Comparison of Poisson's ratio and elastic constant C44 across crystals of space group P4/mmm that contain iron

For 16 crystals of space group P4/mmm that contain iron, the Poisson's ratio and elastic constant C44 were calculated with PET-OMat-S, using UPET 0.3.1, and the results are collected in the following table.

| crystal | Poisson's ratio | C44 (GPa) |
|---|---|---|
| LaGa5Fe | 0.22 | 53.76 |
| MnFe6Ge | 0.32 | 118.08 |
| FeCo6Pt | 0.24 | 122.75 |
| FePd | 0.28 | 96.82 |
| FePd6Sb | 0.35 | 61.62 |
| Fe5Co4Ni | 0.35 | 113.72 |
| Fe5Ni2Pt3 | 0.28 | 121.29 |
| K2LiFeH6 | 0.14 | 29.70 |
| BaFe2PbO6 | 0.26 | 86.12 |
| Ba2NbFeO6 | 0.24 | 92.73 |
| V2AlFe3 | 0.29 | 98.54 |
| MnFeNi2 | 0.25 | 105.41 |
| ZnFe2Co | 0.31 | 102.95 |
| Fe6CoPt | 0.31 | 108.50 |
| Al5FeCu4 | 0.35 | 74.60 |
| Fe4Ni3Pt | 0.28 | 119.94 |

For the crystals listed here, the Poisson's ratio cannot be predicted from the elastic constant C44 in any clear way.